## Data set on point defects in crystals that contain cobalt: density of states near the Fermi level and distance to the site's neighbours

The table below lists the density of states near the Fermi level and distance to the site's neighbours of 9 point defects in crystals that contain cobalt, as calculated with PBEsol in VASP.

```
crystal    crystal structure                                             defect  DOS within 0.4 eV of the Fermi level (states/eV per atom)  mean distance to neighbours (Å)
CoNi3Si8               Pm-3m                                           6.25% As                                                        0.2                            2.376
Al3CoPtRu               P4mm                         Ni-doped, cell of 24 atoms                                                        0.4                            2.713
Fe2CoNiB4                 Pm                                             25% Ga                                                        0.5                            2.241
Al2CoNi               P4/mmm                                             25% Pt                                                        0.5                            2.559
CoWP                    Pnma                                              25% V                                                        0.7                            2.718
Co2Cu                  P-3m1                         Zn-doped, cell of 27 atoms                                                        0.9                            2.502
Fe2CoNi               P4/mmm                                             25% Ga                                                        1.0                            2.512
Co5Ir3                  Fmm2  8.33% Au, −3.6% biaxial strain in the (100) plane                                                        1.2                            2.579
Co3Ru               P6_3/mmc                         Fe-doped, cell of 24 atoms                                                        1.4                            2.476
```

No tendency linking the distance to the site's neighbours to the density of states near the Fermi level could be identified from these data. Separating the 4 crystals that contain nickel from the others gives mean densities of states near the Fermi level of 0.6 states/eV per atom and 0.9 states/eV per atom, respectively.